What follows are the calculated density and Fermi velocity of 13 crystals that contain nitrogen. The method was PBE, and the program was SIESTA.

```
crystal	density (g/cm³)	mean Fermi velocity (×10⁵ m/s)
HfTaN2 (R3m)	11.39	5.036
HfNbN2 (P-6m2)	11.00	4.562
HfCrN2 (Pmm2)	10.60	2.212
Mo2N (CdI2 type)	9.27	4.275
LuN2 (fluorite)	8.60	3.536
NbMoN2 (Pmm2)	8.51	4.454
VRuN2 (P-6m2)	7.95	3.088
CrMoN2 (Pmm2)	7.93	3.444
TiNbN2 (P4/mmm)	6.79	7.667
TiNbCN (P4/mmm)	6.58	7.363
VCrN2 (Pmm2)	6.50	2.451
Ga2TeN (R-3m)	6.41	7.393
Ti2CN (Pmm2)	4.87	2.262
```

The Fermi velocity and the density do not follow each other in any obvious way. Among the crystals, 4 contain niobium. Their mean Fermi velocity is 6.011 ×10⁵ m/s, compared with 3.744 ×10⁵ m/s for the others. Of all the crystals here, TiNbN2 has the highest Fermi velocity, at 7.667 ×10⁵ m/s. HfCrN2 has the lowest, at 2.212 ×10⁵ m/s.